**Effective hole mass and net spin moment per atom of crystals of space group R3**

Below are 8 crystals of space group R3. For each one the effective hole mass and net spin moment per atom were calculated with PBEsol, using VASP.

```
crystal    hole mass (mₑ)  net moment per atom (μB)
AlFe3O6             1.045                       0.5
TiMnNi2O6           1.432                       0.1
BaFe2SnO6           1.771                       0.0
Ni3WO6              1.977                       0.2
LiMn2FeO6           2.265                       0.1
BaHfFe2O6           2.298                       0.0
Ni3SO6              2.363                       0.2
MnNiO3              2.467                       0.4
```

Compare the effective hole mass with the net spin moment per atom. No clear pattern appears.

A calculation like this does not show that a crystal can be made. Some of these crystals exist only on paper.